**Debye temperature, maximum atomic spin moment, Young's modulus and longitudinal speed of sound of crystals of three elements**

Calculations with PBE in the unnamed plane-wave code give the Debye temperature, maximum atomic spin moment, Young's modulus and longitudinal speed of sound for the 7 crystals of three elements in the table below.

| crystal | structure | elastic Debye temperature (K) | max. spin moment of an atom (μB) | Young's modulus (GPa) | longitudinal speed of sound (km/s) |
|---|---|---|---|---|---|
| Al2CoNi | Heusler | 523.4 | 0.617 | 200.2 | 6.7 |
| HfVO4 | I4_1md | 546.5 | 0.813 | 252.4 | 6.8 |
| AlCo2O4 | spinel | 603.1 | 2.745 | 199.3 | 7.7 |
| MnCdTe2 | R3m | 161.0 | 4.318 | 33.8 | 3.2 |
| FeHgPt2 | P4/mmm | 210.8 | 3.102 | 115.4 | 3.6 |
| MnCO3 | R-3c | 511.2 | 4.194 | 107.9 | 6.5 |
| SrMn2O4 | I4_1/a | 413.7 | 2.949 | 108.6 | 5.7 |

The Young's modulus is highest for HfVO4, at 252.4 GPa, and lowest for MnCdTe2, at 33.8 GPa. The Young's modulus and the maximum atomic spin moment tend to move in opposite directions: crystals with a higher Young's modulus usually have a smaller maximum atomic spin moment. One exception: HfVO4 has a higher Young's modulus than Al2CoNi (252.4 GPa against 200.2 GPa), while its maximum atomic spin moment is larger (0.813 μB against 0.617 μB). The Young's modulus hardly differs between Al2CoNi (200.2 GPa) and AlCo2O4 (199.3 GPa). Their maximum atomic spin moments, however, are quite different, 0.617 μB against 2.745 μB. The 3 crystals that contain manganese have a mean Young's modulus of 83.4 GPa, the others one of 191.8 GPa.